# Lattice parameter b, band gap and mean nearest-neighbour distance of selected crystals of space group P1 that contain sulfur

Below, 7 crystals of space group P1 that contain sulfur with their lattice parameter b, band gap and mean nearest-neighbour distance, each value calculated at the PBE+D3(BJ) level in VASP 6.6.1.

```
crystal,b (Å),band gap (eV),mean nearest-neighbour distance (Å)
In4SeS3,5.930,0.774,2.58
Nb3Se2S4,5.783,0.000,2.49
PtSeS,6.020,0.000,2.44
TaW2MoS8,6.402,0.000,2.41
SeS,6.223,1.142,2.20
SeS5,6.175,1.577,2.10
Li4H4SeSO10,5.504,4.246,1.47
```

Sorting by band gap roughly reverses the order by mean nearest-neighbour distance, with a larger band gap usually meaning a smaller mean nearest-neighbour distance. In4SeS3 and PtSeS do not fit the tendency. The band gap of In4SeS3 is larger (0.774 eV against 0.000 eV), while its mean nearest-neighbour distance is larger (2.58 Å against 2.44 Å).